Here are band gap and effective hole mass for 12 crystals that contain oxygen. The calculations used LDA and were carried out in VASP 6.6.1. The structures used here come from an earlier relaxation with PBEsol. The mean atomic mass follows directly from the formula of each crystal.

| crystal | structure | mean atomic mass (u) | band gap (eV) | hole mass (mₑ) |
|---|---|---|---|---|
| YScAl2O6 | P-3m1 | 28.4 | 3.9 | 1.138 |
| BaSrZrTiO6 | Pmmm | 46.0 | 2.2 | 1.234 |
| Cd2GeSnO6 | R3 | 51.2 | 0.9 | 1.955 |
| LaOF | R-3m | 58.0 | 4.2 | 2.148 |
| NaIBr2O2 | Cmcm | 56.9 | 1.9 | 1.831 |
| La3YSc4O12 | Im-3m | 43.9 | 2.6 | 0.704 |
| Si2CO6 | C2 | 18.2 | 6.1 | 2.721 |
| ZrTiPb2O6 | P4/mmm | 64.9 | 1.6 | 0.425 |
| LaAl2BiO6 | R32 | 49.8 | 2.6 | 1.647 |
| Ba2Hf2S3O3 | Fmmm | 77.6 | 0.6 | 0.660 |
| HfSi2SnO8 | I-4m2 | 40.1 | 2.8 | 2.229 |
| MgZnSi2O6 | I222 | 24.2 | 3.8 | 2.574 |

The band gaps mostly run against the mean atomic masses. A crystal with a higher mean atomic mass usually has a smaller band gap. LaOF and La3YSc4O12 are one exception to this. The mean atomic mass of LaOF is higher (58.0 u against 43.9 u). Its band gap is larger (4.2 eV against 2.6 eV). The mean band gap is 4.2 eV for the 3 crystals that contain silicon. For the remaining crystals it is 2.3 eV. Measured band gaps are usually larger than those from LDA.